Calculated volume per atom and density for crystals that contain scandium

For 8 crystals that contain scandium, the volume per atom and density were calculated at the PET-OMat-S level in UPET. The results are tabulated below. No calculation was needed for the mean atomic mass, which followed from the formula.

```
crystal      structure  volume per atom (Å³)  mean atomic mass (u)  density (g/cm³)
Sc2BC2          I4/mmm                 11.90                 24.95            3.482
YScSi2O7            C2                 12.48                 27.46            3.653
Sc8AlInN10        P4/m                 11.43                 32.08            4.659
Sc6InSnC2        Fm-3m                 18.78                 52.73            4.661
YSc3InN5          Cmcm                 12.55                 40.86            5.408
BaScGa8           C2/m                 21.03                 74.01            5.842
Y2Sc3In3N8        Pmm2                 12.92                 48.07            6.179
Sc4Au4GeSn3      P-43m                 22.45                116.37            8.607
```

- Sc4Au4GeSn3 came out with the highest density, 8.607 g/cm³. At the other end, Sc2BC2 gave 3.482 g/cm³.
- As a rule, where the mean atomic mass was higher, the density was higher too.
- Sc6InSnC2 and YSc3InN5 went against this trend. Sc6InSnC2 had the higher mean atomic mass of the two (52.73 u against 40.86 u), yet its density was lower: 4.661 g/cm³ against 5.408 g/cm³.
- Volumes per atom were 18.78 Å³ for Sc6InSnC2 and 12.55 Å³ for YSc3InN5. Because density is mean atomic mass divided by volume per atom, this extra room made Sc6InSnC2 the less dense crystal despite its heavier atoms.